Computed elastic constant C12 and band gap for a set of crystals of space group P-6m2

For 9 crystals of space group P-6m2, the elastic constant C12 and band gap were computed with PBE. The program used was Quantum ESPRESSO 7.5. The table summarises the results.

| crystal | C12 (GPa) | band gap (eV) |
|---|---|---|
| Nb2MoCN2 | 203.9 | 0.0 |
| Nb2CO | 190.5 | 0.0 |
| ScV2BrN2 | 58.8 | 0.0 |
| Ti2BrN | 63.7 | 0.0 |
| YAlN2 | 157.9 | 0.3 |
| SiC | 82.7 | 0.6 |
| Y2Te2Se | 54.6 | 0.6 |
| La2CdP2Te | 34.0 | 1.2 |
| Sr3Se2S | 26.7 | 2.2 |

When we compare band gap and elastic constant C12, we find that they tend to move in opposite directions: a larger band gap mostly goes with a lower elastic constant C12. The tendency does not hold for every pair. Compare YAlN2 and ScV2BrN2: YAlN2 has the larger band gap (0.3 eV against 0.0 eV), while its elastic constant C12 is higher (157.9 GPa against 58.8 GPa). The 3 crystals that contain carbon have a mean elastic constant C12 of 159.0 GPa, while the others have a mean of 66.0 GPa.